Table of crystals that contain nitrogen with density and mean nearest-neighbour distance

I computed density and mean nearest-neighbour distance for 10 crystals that contain nitrogen with PET-MAD-S 1.6, using UPET 0.3.1. The results are in the table. The mean atomic mass is not a calculated result. It follows from the formula.

| crystal | density (g/cm³) | mean atomic mass (u) | mean nearest-neighbour distance (Å) |
|---|---|---|---|
| TaWN2 (Imm2) | 15.620 | 98.20 | 2.193 |
| TiNb3CN3 (R3m) | 7.397 | 47.58 | 2.164 |
| GaInN2 (R3m) | 6.558 | 53.14 | 1.995 |
| Zn2SiSnN4 (Pc) | 5.853 | 41.70 | 1.885 |
| KCuPbN2 (P-4m2) | 5.806 | 67.57 | 2.373 |
| Al2InN3 (Cc) | 4.901 | 35.13 | 1.926 |
| RbGaCuN2 (P-4m2) | 4.688 | 49.35 | 2.212 |
| YSc4AlN6 (Pm) | 4.575 | 31.65 | 2.169 |
| Al6GaInN8 (Pm) | 4.273 | 28.66 | 1.904 |
| GaAl3N4 (R3m) | 4.018 | 25.84 | 1.897 |

TaWN2 has the highest density in the table, 15.620 g/cm³. GaAl3N4 has the lowest, 4.018 g/cm³. A higher density tends to go with a higher mean atomic mass, though not in every case. One exception: TiNb3CN3 has a higher density than KCuPbN2, 7.397 g/cm³ against 5.806 g/cm³, but its mean atomic mass is lower, 47.58 u against 67.57 u. For KCuPbN2 the volume per atom is 19.33 Å³, for TiNb3CN3 only 10.68 Å³. This outweighs the heavier atoms of KCuPbN2, so KCuPbN2 ends up less dense, as density is mean atomic mass over volume per atom. A further case is Zn2SiSnN4 and RbGaCuN2. Zn2SiSnN4 has a higher density than RbGaCuN2 (5.853 g/cm³ vs. 4.688 g/cm³), while its mean atomic mass is lower (41.70 u vs. 49.35 u). More room per atom explains the result. RbGaCuN2 has heavier atoms than Zn2SiSnN4, but a volume per atom of 17.48 Å³ against 11.83 Å³ makes it the less dense of the two. 4 crystals contain aluminium. Their density averages 4.442 g/cm³, against 7.654 g/cm³ for the remaining ones.